## Table of maximum shift of a host atom, density of states near the Fermi level and outward shift of the neighbours for point defects in crystals that contain selenium

This table covers 11 point defects in crystals that contain selenium. It gives their maximum shift of a host atom, density of states near the Fermi level and outward shift of the neighbours, calculated with rev-vdW-DF2. The program was VASP.

```
crystal,crystal structure,defect,max. shift of a host atom (Å),DOS within 0.4 eV of the Fermi level (states/eV per atom),mean outward shift of neighbours (Å)
Pt2Te2SeS,Pm,"S vacancy, cell of 23 atoms",0.18,0.374,0.1
Nb2W2Te3Se5,P3m1,"Se vacancy (site 3 of 5), cell of 35 atoms",0.14,0.461,-0.1
TiSn2Se6,C2/m,"Sn vacancy, cell of 26 atoms",1.22,0.375,0.0
HfTiSe4,P-3m1,"Hf vacancy, cell of 23 atoms",0.04,0.516,0.0
NiTeSe,P3m1,"Te vacancy, cell of 26 atoms",0.10,0.581,0.1
ZrPtSe2S2,P3m1,"Se-on-Pt antisite, cell of 24 atoms",0.18,0.180,0.1
PtTeSe,P3m1,"Se vacancy, cell of 26 atoms",0.23,0.375,0.1
Pt3TeSe4S,Cm,"Te-on-Pt antisite (next to 2 S and 4 Se), cell of 27 atoms",0.33,0.316,0.2
TaMoTeSe3,P3m1,"Mo-on-Se antisite (site 2 of 3), cell of 24 atoms",0.21,0.304,-0.2
Pd2TeSe3,Pc,"Se-on-Te antisite, cell of 24 atoms",0.10,0.586,-0.1
NbMoSe2S2,P-6m2,"S-on-Mo antisite, cell of 24 atoms",0.13,0.563,0.1
```

The maximum shift of a host atom and the density of states near the Fermi level tend to move in opposite directions. A larger maximum shift of a host atom usually comes with a lower density of states near the Fermi level. Compare the Sn vacancy in TiSn2Se6 and the Se-on-Pt antisite in ZrPtSe2S2. The maximum shift of a host atom of the Sn vacancy in TiSn2Se6 is larger: 1.22 Å against 0.18 Å. But its density of states near the Fermi level is higher: 0.375 states/eV per atom against 0.180 states/eV per atom. The maximum shift of a host atom is largest for the Sn vacancy in TiSn2Se6, 1.22 Å, and smallest for the Hf vacancy in HfTiSe4, 0.04 Å.